Formation energy, elastic constant C33 and shear modulus for a set of crystals of space group R-3m that contain bismuth

The table lists the formation energy, elastic constant C33 and shear modulus of 7 crystals of space group R-3m that contain bismuth. All values were calculated with PET-OMAD-S in UPET 0.3.1.

| crystal | formation energy (eV/atom) | C33 (GPa) | shear modulus (GPa) |
|---|---|---|---|
| K4CdBi2 | -0.3522 | 23.78 | 5 |
| ScAl2BiN4 | -0.8529 | 402.42 | 117 |
| Ca4Au2PbBi | -0.7437 | 48.63 | 17 |
| Ca4Cu2PbBi | -0.3993 | 60.44 | 21 |
| TaBiS2 | -0.1497 | 96.87 | 35 |
| Ca4Ag2PbBi | -0.5613 | 71.23 | 21 |
| Ca4Li2PbBi | -0.4864 | 64.05 | 18 |

The largest value of the elastic constant C33 is 402.42 GPa, for ScAl2BiN4. The smallest is 23.78 GPa, for K4CdBi2. The elastic constant C33 and the shear modulus tend to rise together. A higher elastic constant C33 mostly goes with a higher shear modulus. Ca4Li2PbBi is an exception. Its elastic constant C33 is higher than that of Ca4Cu2PbBi (64.05 GPa against 60.44 GPa). But its shear modulus is lower: 18 GPa against 21 GPa.